## Crystals of space group Cm, volume per atom and longitudinal speed of sound

The table holds the volume per atom and longitudinal speed of sound of 11 crystals of space group Cm. All values are my own calculations with MACE-MPA-0, run in MACE.

| crystal | volume per atom (Å³) | longitudinal speed of sound (km/s) |
|---|---|---|
| Li4SiGeO6 | 10.69 | 6.865 |
| Zn3HgSe2S2 | 23.51 | 3.954 |
| Ta3NbC5 | 12.29 | 6.298 |
| NbMo2Si5Ge | 14.12 | 7.895 |
| Al3GaGeSb2Te | 28.59 | 4.371 |
| CrFeCo2N4 | 9.54 | 4.693 |
| Ge3TeSeS | 25.14 | 3.218 |
| Ni5Cu | 11.05 | 5.626 |
| AlGaIn4N6 | 14.25 | 5.862 |
| AlGa3In2As5P | 25.08 | 4.549 |
| Sn4TeSe2S5 | 26.28 | 3.577 |

I see the longitudinal speed of sound and the volume per atom moving in opposite directions in most cases: a crystal with a higher longitudinal speed of sound usually has a smaller volume per atom. Compare NbMo2Si5Ge with CrFeCo2N4: the first has the higher longitudinal speed of sound (7.895 km/s against 4.693 km/s) and still the larger volume per atom (14.12 Å³ against 9.54 Å³). Of all entries, Al3GaGeSb2Te comes out with the largest volume per atom (28.59 Å³), while CrFeCo2N4 has the smallest (9.54 Å³).

These results say nothing about whether each crystal can actually be made, and some exist only on paper.